Table of band gap, Young's modulus, elastic constant C33 and volume per atom for crystals of space group P-3m1 that contain oxygen

For 7 crystals of space group P-3m1 that contain oxygen, I calculated the band gap, Young's modulus, elastic constant C33 and volume per atom with rev-vdW-DF2 in VASP 6.6.1, and the results are in the table below.

| crystal | band gap (eV) | Young's modulus (GPa) | C33 (GPa) | volume per atom (Å³) |
|---|---|---|---|---|
| Zn3H4O5 | 1.75 | 78.9 | 80 | 8.578 |
| Cd3H4O5 | 0.85 | 50.9 | 67 | 10.809 |
| MgH2O2 | 4.41 | 101.2 | 71 | 8.019 |
| FeH2O2 | 0.00 | 79.1 | 75 | 8.030 |
| ZrMo2O8 | 3.12 | 22.9 | 14 | 16.228 |
| CdH2O2 | 1.61 | 61.7 | 55 | 10.036 |
| MnH2O2 | 0.53 | 76.4 | 59 | 8.838 |

The highest Young's modulus belongs to MgH2O2 (101.2 GPa), while ZrMo2O8 has the lowest (22.9 GPa). The order by Young's modulus is the exact reverse of the order by volume per atom, for every crystal.